**Calculated defect formation energy and maximum shift of a host atom for silicon interstitials in crystals that contain germanium**

The table lists defect formation energy and maximum shift of a host atom for 10 silicon interstitials in crystals that contain germanium, calculated with PBEsol in the unnamed code.

| crystal | crystal structure | defect | defect formation energy (eV) | max. shift of a host atom (Å) |
|---|---|---|---|---|
| SiGeO4 | C222_1 | Si interstitial, cell of 25 atoms | 2.563 | 0.810 |
| Si2Ge | P-3m1 | Si interstitial, −1.2% biaxial strain in the (0001) plane, cell of 55 atoms | 3.326 | 0.109 |
| Zr6Co4Si5Ge | Cm | Si interstitial, cell of 49 atoms | 0.872 | 0.501 |
| Si3Ge11 | Cm | Si interstitial, cell of 43 atoms | 3.483 | 0.234 |
| SiGe | R3m | Si interstitial, +0.5% biaxial strain in the (0001) plane, cell of 33 atoms | 3.304 | 0.168 |
| Pt2SiGe | Pm | Si interstitial, cell of 33 atoms | 3.556 | 1.577 |
| Si3Ge3N8 | C2 | Si interstitial, cell of 29 atoms | 5.986 | 1.079 |
| GeSiC2 | P3m1 | Si interstitial, cell of 37 atoms | 9.377 | 0.198 |
| Si9GeC4 | Cm | Si interstitial, cell of 43 atoms | 3.213 | 1.268 |
| Si4Ge | C2 | Si interstitial, cell of 31 atoms | 3.364 | 0.153 |

There is no evident relation between the defect formation energy and the maximum shift of a host atom among the crystals listed. The Si interstitial in Pt2SiGe has the largest maximum shift of a host atom in the table, 1.577 Å. The smallest maximum shift of a host atom, 0.109 Å, belongs to the Si interstitial in Si2Ge.

Only neutral defects are considered. Atoms are exchanged with the pure elements.